## Calculated formation energy and mean nearest-neighbour distance of crystals that contain cobalt

This table reports calculated formation energy and mean nearest-neighbour distance for 15 crystals that contain cobalt. The calculations were made with PBEsol in GPAW.

| crystal | structure | formation energy (eV/atom) | mean nearest-neighbour distance (Å) |
|---|---|---|---|
| K2NaCoF6 | F-43m | −2.29 | 2.1995 |
| Co4NiPdS8 | F-43m | −0.56 | 2.2017 |
| CoNi2PtSi4 | Pm | −0.63 | 2.2960 |
| CoNi2Si6 | Immm | −0.52 | 2.3080 |
| ZrHfCo4Si2Ge2 | Amm2 | −0.68 | 2.3597 |
| CoPd2PtGe4 | Pm | −0.46 | 2.4191 |
| Co4NiCu5 | Cm | 0.14 | 2.4323 |
| Co9Ni2Pt | P4/mmm | 0.00 | 2.4576 |
| Hf3Zn2Ga3Co | P-6 | −0.41 | 2.5502 |
| Al4CoOs3 | Im-3m | −0.38 | 2.5684 |
| CoNiIrMo | Pmmm | −0.09 | 2.5705 |
| TaCo2Ag | P4/mmm | 0.04 | 2.5967 |
| Ta2CoCuSn2 | P3m1 | −0.02 | 2.6141 |
| TaNbCo3Ru3 | P-4m2 | −0.19 | 2.6170 |
| CoAgSn8 | C222 | −0.07 | 2.6820 |

- The formation energy is highest for Co4NiCu5 and lowest for K2NaCoF6, with values of 0.14 eV/atom and −2.29 eV/atom.
- Where one crystal has a larger mean nearest-neighbour distance than another, its formation energy is in most cases higher too.
- The tendency does not hold for TaNbCo3Ru3 and Co4NiCu5. The mean nearest-neighbour distance is 2.6170 Å for TaNbCo3Ru3 and 2.4323 Å for Co4NiCu5, so it is larger for TaNbCo3Ru3, whereas the formation energy of TaNbCo3Ru3 (−0.19 eV/atom) is lower than that of Co4NiCu5 (0.14 eV/atom).
- CoNiIrMo and Co9Ni2Pt form another exception. In my results the mean nearest-neighbour distance of CoNiIrMo is 2.5705 Å and that of Co9Ni2Pt is 2.4576 Å, making it the larger mean nearest-neighbour distance of the two. The formation energy of CoNiIrMo, however, is −0.09 eV/atom, which is lower than the 0.00 eV/atom found for Co9Ni2Pt.
- K2NaCoF6 and Co4NiPdS8 are almost alike in mean nearest-neighbour distance, at 2.1995 Å and 2.2017 Å, while their formation energy differs clearly, being −2.29 eV/atom for K2NaCoF6 and −0.56 eV/atom for Co4NiPdS8.